### Results for crystals of two elements: maximum atomic spin moments

Entries: 18 crystals of two elements. Columns: maximum atomic spin moments, as calculated with revPBE in SIESTA. Structures were relaxed beforehand with PBEsol. The mean atomic mass follows directly from the formula and is not a calculated value.

| crystal | max. spin moment of an atom (μB) | mean atomic mass (u) |
|---|---|---|
| VS2 (Pa-3) | 1.595 | 38.4 |
| MnS (R-3m) | 4.254 | 43.5 |
| Fe3Co (P4/mmm) | 2.612 | 56.6 |
| FeNi (WC type) | 2.459 | 57.3 |
| FeNi3 (I4/mmm) | 2.745 | 58.0 |
| NiCu (WC type) | 0.180 | 61.1 |
| NiCu (CsCl type) | 0.195 | 61.1 |
| NiCu (R-3m) | 0.215 | 61.1 |
| CoCu2 (CdI2 type) | 1.540 | 62.0 |
| CoCu4 (I4/m) | 1.522 | 62.6 |
| MnPd (CsCl type) | 4.120 | 80.7 |
| CrTe (NiAs type) | 3.722 | 89.8 |
| CoAg2 (CdI2 type) | 1.764 | 91.6 |
| VPd3 (I4/mmm) | 0.788 | 92.6 |
| FePd3 (Cu3Au type) | 3.384 | 93.8 |
| CoAg4 (I4/m) | 1.821 | 98.1 |
| FeW (Cmmm) | 2.047 | 119.8 |
| MnPt (CsCl type) | 4.041 | 125.0 |

The maximum atomic spin moment ranges from 0.180 μB for NiCu (WC type) to 4.254 μB for MnS. No clear link between the maximum atomic spin moment and the mean atomic mass is visible here. MnPd and MnPt have nearly the same maximum atomic spin moment (4.120 μB and 4.041 μB), but their mean atomic mass differs clearly: 80.7 u against 125.0 u.